The table below lists the volume per atom and density of 7 crystals that contain germanium, as calculated with PET-OMat-S in UPET. No calculation is needed for the mean atomic mass, which is determined by the formula of each crystal.

| crystal | volume per atom (Å³) | mean atomic mass (u) | density (g/cm³) |
|---|---|---|---|
| SiGe2 (P-3m1) | 22.6 | 58 | 4.25 |
| Ti2SiGe (Pmmm) | 15.5 | 49 | 5.27 |
| GeSn (Pmma) | 30.1 | 96 | 5.28 |
| CuPdSiGe3 (R3m) | 17.4 | 69 | 6.62 |
| Ag5Ge2 (R-3m) | 18.9 | 98 | 8.59 |
| Ag3Ge (Cu3Au type) | 17.9 | 99 | 9.18 |
| W3Si5Ge (Fmm2) | 14.0 | 85 | 10.11 |

If the crystals are compared pairwise, the one with the higher density mostly also has the higher mean atomic mass. The trend does not hold for W3Si5Ge and Ag5Ge2: although W3Si5Ge has the higher density of the two (10.11 g/cm³ against 8.59 g/cm³), its mean atomic mass of 85 u is lower than the 98 u of Ag5Ge2.

The lower density of Ag5Ge2 compared with W3Si5Ge is accounted for entirely by the room its atoms take up, with a volume per atom of 18.9 Å³ against 14.0 Å³. The heavier atoms of Ag5Ge2 are outweighed by this difference in volume. Of the crystals listed, W3Si5Ge has the highest density (10.11 g/cm³), while SiGe2 has the lowest density (4.25 g/cm³).